# Ionisation energy, minimum direct gap and electron affinity in a set of films with (110) faces

The following table holds calculated values. It gives the ionisation energy, minimum direct gap and electron affinity for 11 films with (110) faces. The calculations used LDA in VASP. Before these calculations, the structures were relaxed with another method. That method was HSE06.

```
crystal        crystal structure    film  ionisation energy (eV)  minimum direct gap (eV)  electron affinity (eV)
HfO2(110)                 P2_1/c  10.8 Å                     6.2                      3.8                   2.411
ZrO2(110)                 P2_1/c  10.9 Å                     6.2                      3.7                   2.516
Sr2MgSb2(110)             Cmc2_1   9.2 Å                     3.3                      0.7                   2.613
Ba2Sn3O8(110)               C2/m  17.1 Å                     5.2                      2.1                   3.235
MgF2(110)                 rutile  16.4 Å                     9.2                      5.8                   3.391
Mg3BN3(110)               P4/mmm  10.9 Å                     4.0                      0.8                   3.536
Ca2Ge3O8(110)               C2/m  10.3 Å                     6.9                      3.1                   3.823
MgZnSe2(110)               I-42d   8.2 Å                     6.2                      2.2                   3.998
CdZnS2(110)                I-42d   7.9 Å                     6.2                      1.8                   4.396
CuBSe2(110)                I-42d   5.6 Å                     5.5                      1.0                   4.562
ZnMoO4(110)                 P2/c   7.2 Å                     8.2                      2.9                   5.566
```

The table shows a tendency. The minimum direct gap mostly grows with the ionisation energy. ZnMoO4(110) and HfO2(110) go against this tendency. The ionisation energy of ZnMoO4(110) is higher, at 8.2 eV against 6.2 eV. Yet its minimum direct gap is smaller, at 2.9 eV against 3.8 eV. The largest minimum direct gap belongs to MgF2(110). The smallest minimum direct gap belongs to Sr2MgSb2(110).